### Results for molybdenum-doped crystals, distance to the site's neighbours and maximum gap near the Fermi level

Here are the calculated distance to the site's neighbours and maximum gap near the Fermi level for 7 molybdenum-doped crystals, obtained with PBE+D3(BJ) in VASP 6.6.1.

```
crystal  crystal structure                                                                defect  mean distance to neighbours (Å)  max. gap near the Fermi level (eV)
VAsO5               Pmn2_1                                            Mo-doped, cell of 28 atoms                            1.910                                0.68
W4TeS7                P3m1                                            Mo-doped, cell of 36 atoms                            2.415                                0.39
WSeS                  P3m1                                            Mo-doped, cell of 36 atoms                            2.421                                0.73
WS2               P6_3/mmc  Mo-doped, +2.4% biaxial strain in the (0001) plane, cell of 24 atoms                            2.424                                0.71
W3SeS5                  Cm                                            Mo-doped, cell of 27 atoms                            2.429                                0.90
W4Se5S3               P3m1                                            Mo-doped, cell of 36 atoms                            2.522                                0.72
WTeSe                P-6m2                                            Mo-doped, cell of 24 atoms                            2.701                                0.74
```

There is a tendency for the maximum gap near the Fermi level to be larger in crystals whose distance to the site's neighbours is larger. Compare Mo-doped W4TeS7 with Mo-doped VAsO5: distance to the site's neighbours 2.415 Å against 1.910 Å, maximum gap near the Fermi level 0.39 eV against 0.68 eV. The distance to the site's neighbours of Mo-doped W4TeS7 is larger, and still its maximum gap near the Fermi level is smaller.

Of the crystals in the table, Mo-doped W3SeS5 has the largest maximum gap near the Fermi level, 0.90 eV, and Mo-doped W4TeS7 the smallest maximum gap near the Fermi level, 0.39 eV. Split the table by whether the crystals contain selenium: the 4 that do average 0.77 eV in maximum gap near the Fermi level, the others 0.59 eV.